Collected here are the change in volume per atom and distance to the site's neighbours of 13 point defects in crystals that contain scandium, as obtained from MACE-MPA-0+D3(BJ) calculations in MACE 0.3.16.

```
crystal    crystal structure                                                               defect  change in volume (%)  mean distance to neighbours (Å)
RbScO2              P6_3/mmc                   12.5% Ca, −4.5% biaxial strain in the (0001) plane                  0.45                           2.2577
Sc2TeSe2                 R3m                        25% P, −1% biaxial strain in the (0001) plane                 −2.55                           2.5294
Ba3Sc2S6              I4/mmm                                           La-doped, cell of 33 atoms                 −1.33                           3.4165
LuScSi2O7                 C2                                           Cl-doped, cell of 33 atoms                  3.33                           2.0505
ScGaBi2O6                 R3                                           Cd-doped, cell of 40 atoms                 −1.21                           2.4167
ScGaO3                   R3c                                           Hg-doped, cell of 40 atoms                  4.22                           2.3857
Sc2AlN3                 Immm  Ti-doped, −1.5% biaxial strain in the (001) plane, cell of 30 atoms                  0.46                           2.1080
YSc2N3                  P2/m                                            O-doped, cell of 24 atoms                 −0.65                           2.3453
ScAlIn2O6                 R3                                                               25% Ge                 −4.06                           1.9959
YScAlN3                 P3m1                                            C-doped, cell of 24 atoms                  1.41                           2.3178
Sc2GaInN4               Pmm2                                            C-doped, cell of 32 atoms                  0.74                           2.2508
ScAl2InN4                I-4    Pb-doped, −1% biaxial strain in the (001) plane, cell of 32 atoms                  0.90                           2.2312
BaScCuSe3               Cmcm                                                             16.7% Pb                  3.47                           2.8037
```

As far as this table shows, the distance to the site's neighbours cannot be told from the change in volume per atom. With 4.22 %, Hg-doped ScGaO3 shows the largest change in volume per atom of the set, whereas ScAlIn2O6 with 25% Ge, at −4.06 %, shows the smallest change in volume per atom.